# Table of density of states near the Fermi level and work function for films that contain molybdenum

Here you find 14 films that contain molybdenum with their density of states near the Fermi level and work function, each calculated with PBE in CP2K 2026.2. The structures come from an earlier relaxation with PBEsol, not with the method used here.

```json
[
  {"crystal": "Ni2Mo(110)", "crystal structure": "Immm", "film": "6.3 Å", "DOS within 0.2 eV of the Fermi level (states/eV per atom)": 0.9, "work function (eV)": 4.94},
  {"crystal": "Ru3Mo(0001)", "crystal structure": "P6_3/mmc", "film": "6.5 Å", "DOS within 0.2 eV of the Fermi level (states/eV per atom)": 1.0, "work function (eV)": 4.81},
  {"crystal": "AlRu2Mo(110)", "crystal structure": "Heusler", "film": "4.3 Å", "DOS within 0.2 eV of the Fermi level (states/eV per atom)": 0.6, "work function (eV)": 4.78},
  {"crystal": "TaWMo(010)", "crystal structure": "Fmm2", "film": "9.1 Å", "DOS within 0.2 eV of the Fermi level (states/eV per atom)": 0.8, "work function (eV)": 4.71},
  {"crystal": "MoP(11-20)", "crystal structure": "WC type", "film": "6.4 Å", "DOS within 0.2 eV of the Fermi level (states/eV per atom)": 0.8, "work function (eV)": 4.67},
  {"crystal": "NbW2MoSi8(010)", "crystal structure": "Cmmm", "film": "11.9 Å", "DOS within 0.2 eV of the Fermi level (states/eV per atom)": 0.4, "work function (eV)": 4.48},
  {"crystal": "WMoSi3Ge(110)", "crystal structure": "P4mm", "film": "9.1 Å", "DOS within 0.2 eV of the Fermi level (states/eV per atom)": 0.5, "work function (eV)": 4.42},
  {"crystal": "RhMo(11-20)", "crystal structure": "WC type", "film": "6.9 Å", "DOS within 0.2 eV of the Fermi level (states/eV per atom)": 1.2, "work function (eV)": 4.29},
  {"crystal": "W3Mo2(110)", "crystal structure": "C2/m", "film": "4.2 Å", "DOS within 0.2 eV of the Fermi level (states/eV per atom)": 1.0, "work function (eV)": 4.23},
  {"crystal": "Mo5As4(110)", "crystal structure": "I4/m", "film": "20.3 Å", "DOS within 0.2 eV of the Fermi level (states/eV per atom)": 0.5, "work function (eV)": 4.11},
  {"crystal": "HfMoN2(11-20)", "crystal structure": "P-6m2", "film": "8.8 Å", "DOS within 0.2 eV of the Fermi level (states/eV per atom)": 0.4, "work function (eV)": 4.07},
  {"crystal": "CoMo2(101)", "crystal structure": "I4/mcm", "film": "5.5 Å", "DOS within 0.2 eV of the Fermi level (states/eV per atom)": 1.3, "work function (eV)": 3.76},
  {"crystal": "ZrMoN2(11-20)", "crystal structure": "P-6m2", "film": "5.9 Å", "DOS within 0.2 eV of the Fermi level (states/eV per atom)": 0.7, "work function (eV)": 3.74},
  {"crystal": "TaMo4(0001)", "crystal structure": "R-3m", "film": "9.1 Å", "DOS within 0.2 eV of the Fermi level (states/eV per atom)": 0.7, "work function (eV)": 3.47}
]
```

Knowing the density of states near the Fermi level of a crystal here tells you little about its work function. The work function ranges from 3.47 eV for TaMo4(0001) up to 4.94 eV for Ni2Mo(110).